**Results for crystals of space group Imm2: effective electron mass and minimum direct gap**

The effective electron mass and minimum direct gap of 11 crystals of space group Imm2 are listed below. They were computed with GPAW, using PBE.

| crystal | electron mass (mₑ) | minimum direct gap (eV) |
|---|---|---|
| LaLuAl2O6 | 0.93 | 4.5 |
| CaHfAl2O6 | 1.17 | 4.2 |
| SrHfAl2O6 | 1.20 | 4.0 |
| BaHfAl2O6 | 1.60 | 3.8 |
| ScPb2SbO6 | 0.38 | 2.9 |
| Mg3Se2S | 0.21 | 2.7 |
| Zr2HfGeO8 | 0.64 | 2.1 |
| Sc2AlIn2N5 | 0.18 | 1.4 |
| Al4GaAs5 | 0.09 | 1.4 |
| In2BAsP2 | 0.28 | 0.5 |
| GaIn2AsP2 | 0.03 | 0.3 |

The minimum direct gap and the effective electron mass tend to rise together. Where the minimum direct gap is larger, the effective electron mass is mostly larger too. Compare LaLuAl2O6 with BaHfAl2O6. The minimum direct gap is larger for LaLuAl2O6 (4.5 eV) than for BaHfAl2O6 (3.8 eV). Still, the effective electron mass of LaLuAl2O6 is smaller, at 0.93 mₑ against 1.60 mₑ.